## Point defects in crystals that contain oxygen: maximum atomic spin moment and maximum gap near the Fermi level

This page collects maximum atomic spin moment and maximum gap near the Fermi level for 7 point defects in crystals that contain oxygen. All values come from PBEsol+U calculations in VASP. The crystal structures used here are relaxed beforehand with r2SCAN.

```
crystal,crystal structure,defect,max. spin moment of an atom (μB),max. gap near the Fermi level (eV)
ScVO4,I4_1/a,"Mn-doped, cell of 24 atoms",2.0,1.51
PbTiO3,P4mm,"V-doped, cell of 40 atoms",1.0,2.04
CaWO4,I4_1/a,"Nb-doped, cell of 24 atoms",0.1,3.80
MgMnO2,C2/m,"Cr-doped, cell of 32 atoms",4.6,1.12
Cu2O,Pn-3m,"Cr-doped, cell of 24 atoms",3.9,0.22
LiTaO3,R3c,"Zn-doped, cell of 40 atoms",0.6,2.98
TaInO4,P2/c,25% Zn,0.1,3.65
```

The table shows a tendency for maximum atomic spin moment to fall where maximum gap near the Fermi level rises. Compare Cr-doped MgMnO2 with Cr-doped Cu2O: Cr-doped MgMnO2 has the larger maximum gap near the Fermi level, 1.12 eV against 0.22 eV, while its maximum atomic spin moment of 4.6 μB is larger than the 3.9 μB of Cr-doped Cu2O. For maximum gap near the Fermi level, the values run between 0.22 eV for Cr-doped Cu2O and 3.80 eV for Nb-doped CaWO4.